This section turns to 6 films that contain potassium, whose minimum direct gap and electron affinity were computed with HSEsol as implemented in VASP 6.6.1 and are listed in the table that follows. Structural relaxation had been performed earlier with PBEsol, and the resulting crystal structures were used as they were.

| crystal | crystal structure | film | minimum direct gap (eV) | electron affinity (eV) |
|---|---|---|---|---|
| KBrO3(11-20) | R3m | 5.9 Å | 6.1 | 1.706 |
| CsKSe(110) | half-Heusler | 14.2 Å | 2.5 | 1.524 |
| KNaI2(11-20) | R-3m | 7.1 Å | 4.2 | 1.831 |
| K4NiPtH4(110) | P4/mmm | 5.7 Å | 1.2 | 1.549 |
| RbK2In3Te6(101) | – | 8 Å, K at the surface | 2.2 | 3.221 |
| K2In3I5(001) | – | 12 Å, K at the surface | 2.6 | 2.237 |

For the crystals considered here, knowing the electron affinity says little about the minimum direct gap, as no consistent relation between them can be seen. The largest electron affinity in the table is found for RbK2In3Te6(101), namely 3.221 eV, and the smallest for CsKSe(110), namely 1.524 eV.